# Crystals of two elements, with shortest interatomic distances

Listed: shortest interatomic distances of 7 crystals of two elements, computed with PBEsol in the unnamed plane-wave code. No calculation was needed for the mean atomic mass, which follows directly from the formula.

| crystal | mean atomic mass (u) | shortest distance (Å) |
|---|---|---|
| SnSb (rock salt) | 120 | 3.04 |
| InSb (P3_121) | 118 | 2.83 |
| In2Ag (I4/mcm) | 113 | 2.79 |
| ZnRh (CsCl type) | 84 | 2.58 |
| Ni3Ge (Cu3Au type) | 62 | 2.49 |
| VSe (wurtzite) | 65 | 2.46 |
| CuCl (zinc blende) | 49 | 2.29 |

Of all entries, SnSb has the largest shortest interatomic distance (3.04 Å) and CuCl the smallest (2.29 Å). A higher mean atomic mass mostly goes with a larger shortest interatomic distance here. Compare VSe (mean atomic mass 65 u, shortest interatomic distance 2.46 Å) with Ni3Ge (mean atomic mass 62 u, shortest interatomic distance 2.49 Å). VSe has the higher mean atomic mass, yet the smaller shortest interatomic distance.